The table below gives calculated values of the electron affinity and surface energy for 7 films that contain antimony. All calculations used PBE as implemented in GPAW.

| crystal | crystal structure | film | electron affinity (eV) | surface energy (J/m²) |
|---|---|---|---|---|
| Sb4Te3Se3(110) | C2/m | 3.5 Å | 4.864 | 0.331 |
| AlInBiSb(11-20) | R3m | 6.9 Å | 4.444 | 0.389 |
| PdSbS(001) | P2_13 | 12.5 Å | 4.764 | 0.396 |
| Ga2SbAs(11-20) | P3m1 | 6.3 Å | 4.472 | 0.414 |
| GaIn2SbAs2(010) | Imm2 | 13.1 Å | 4.131 | 0.470 |
| FeSbO4(110) | I4_1md | 7.1 Å | 5.969 | 0.751 |
| TaCoSb(110) | half-Heusler | 8.4 Å | 4.496 | 0.990 |

At 5.969 eV, the electron affinity of FeSbO4(110) is the largest in the table. That of GaIn2SbAs2(010), 4.131 eV, is the smallest. Within this set, the surface energy shows no evident dependence on the electron affinity. Although their electron affinities are almost equal, 4.444 eV for AlInBiSb(11-20) and 4.496 eV for TaCoSb(110), the surface energies differ markedly: 0.389 J/m² against 0.990 J/m².